# Crystals that contain silicon: computed densities of states near the Fermi level

For 9 crystals that contain silicon, the densities of states near the Fermi level were obtained from rev-vdW-DF2 calculations carried out in VASP, and the results are compiled below. The crystal structures had been relaxed beforehand with PBEsol. Mean atomic masses were obtained from the formulae rather than from the calculations. No conclusion on whether each of these crystals can be made is drawn from these calculations. Some of them exist only as models.

```
crystal           DOS within 0.2 eV of the Fermi level (states/eV per atom)  mean atomic mass (u)
SiSn3 (I-42d)                                                          0.50                 96.05
CuSiSb2 (P4/mmm)                                                       0.50                 83.79
MgSiSb2 (P4/mmm)                                                       0.52                 73.98
NbWSi3Ge (Amm2)                                                        0.27                 72.27
Si3Ge4Sn2C (R3m)                                                       0.13                 62.42
SnGeSiC (P3m1)                                                         0.07                 57.86
SnGeSiC (Pm)                                                           0.31                 57.86
TiPdSi2 (P2_1/m)                                                       0.33                 52.61
Si7Sn (P3m1)                                                           0.10                 39.41
```

- A higher mean atomic mass is generally accompanied by a higher density of states near the Fermi level, although the trend is not strict.
- This tendency is not followed by Si3Ge4Sn2C and TiPdSi2. Although the mean atomic mass of Si3Ge4Sn2C is higher (62.42 u against 52.61 u), its density of states near the Fermi level of 0.13 states/eV per atom is lower than the 0.33 states/eV per atom of TiPdSi2.
- A mean density of states near the Fermi level of 0.17 states/eV per atom is found for the 3 crystals that contain carbon, and of 0.37 states/eV per atom for the others.